# Elastic constant C11, density, mean nearest-neighbour distance and band gap of crystals that contain aluminium from calculation

Using VASP 6.6.1 with PBE, we calculated the elastic constant C11, density, mean nearest-neighbour distance and band gap of 14 crystals that contain aluminium, and the results are collected in the table.

| crystal | structure | C11 (GPa) | density (g/cm³) | mean nearest-neighbour distance (Å) | band gap (eV) |
|---|---|---|---|---|---|
| TiAl2 | fluorite | 82.1 | 2.8 | 2.6884 | 0.0 |
| Al4InAs2P3 | R3m | 132.0 | 3.4 | 2.4175 | 1.3 |
| AlB2N3 | I-4m2 | 651.5 | 3.4 | 1.6545 | 3.2 |
| Sc2AlN3 | I4/mmm | 424.4 | 4.1 | 2.1023 | 0.3 |
| Al2InAs3 | P3m1 | 111.6 | 4.3 | 2.5066 | 0.6 |
| ScAl2InN4 | P3m1 | 255.9 | 4.3 | 1.9734 | 1.6 |
| AlGa5As5P | P3m1 | 125.4 | 4.7 | 2.4578 | 0.5 |
| Sc2AlAg | F-43m | 61.4 | 4.7 | 2.9554 | 0.0 |
| AlGa4As5 | R3m | 122.9 | 4.8 | 2.4872 | 0.4 |
| Y2ScAlN4 | R3m | 318.9 | 5.1 | 2.2897 | 0.3 |
| AlGa2SbN2 | P3m1 | 181.6 | 5.2 | 2.0752 | 0.0 |
| AlIn3N4 | P3m1 | 215.2 | 6.0 | 2.0702 | 0.2 |
| Al2NiRh | P4/mmm | 242.9 | 7.0 | 2.5391 | 0.0 |
| NbAlPb2O6 | P4/mmm | 306.0 | 8.4 | 2.1067 | 0.9 |

AlB2N3 has the highest elastic constant C11 in the table, at 651.5 GPa, and Sc2AlAg the lowest, at 61.4 GPa. As a rule, though not always, the entries with a larger mean nearest-neighbour distance show a lower elastic constant C11. Y2ScAlN4 and AlIn3N4 run against this tendency: Y2ScAlN4 has the larger mean nearest-neighbour distance of the two (2.2897 Å against 2.0702 Å), yet its elastic constant C11 is higher (318.9 GPa against 215.2 GPa). The comparison of Sc2AlN3 with ScAl2InN4 runs against the tendency too: mean nearest-neighbour distance is 2.1023 Å for Sc2AlN3 and 1.9734 Å for ScAl2InN4, so Sc2AlN3 has the larger mean nearest-neighbour distance, but elastic constant C11 is 424.4 GPa for Sc2AlN3 and 255.9 GPa for ScAl2InN4, which makes it higher for Sc2AlN3.